The formation energy, density and mean nearest-neighbour distance of 13 crystals of space group F-43m are listed below. They were computed with Quantum ESPRESSO, using LDA.

| crystal | formation energy (eV/atom) | density (g/cm³) | mean nearest-neighbour distance (Å) |
|---|---|---|---|
| CaCdNi4O8 | -1.38 | 5.796 | 1.958 |
| Ti2MnO4 | -2.76 | 4.870 | 1.962 |
| CsKCrF6 | -2.90 | 3.893 | 2.066 |
| TiNbCo4 | -0.30 | 8.973 | 2.434 |
| ZrHfCo4 | -0.41 | 11.102 | 2.504 |
| InCoCuPd | 0.00 | 10.644 | 2.592 |
| AlNiWMo | 0.08 | 11.028 | 2.614 |
| YInCu4 | -0.32 | 8.750 | 2.623 |
| ZrTaV4 | -0.01 | 8.911 | 2.646 |
| HfTiAl4 | -0.40 | 5.826 | 2.710 |
| LiAlPtSn | -0.58 | 9.269 | 2.725 |
| ZrHfAl4 | -0.51 | 6.265 | 2.755 |
| LaScAl4 | -0.45 | 4.158 | 2.896 |

Crystals with a higher density mostly have a higher formation energy as well. There are exceptions. The tendency fails for ZrHfCo4 and ZrTaV4. Of the two, ZrHfCo4 has the higher density, with 11.102 g/cm³ against 8.911 g/cm³. But the formation energy of ZrHfCo4 is lower: -0.41 eV/atom against -0.01 eV/atom. The formation energy is highest for AlNiWMo, with 0.08 eV/atom. It is lowest for CsKCrF6, with -2.90 eV/atom.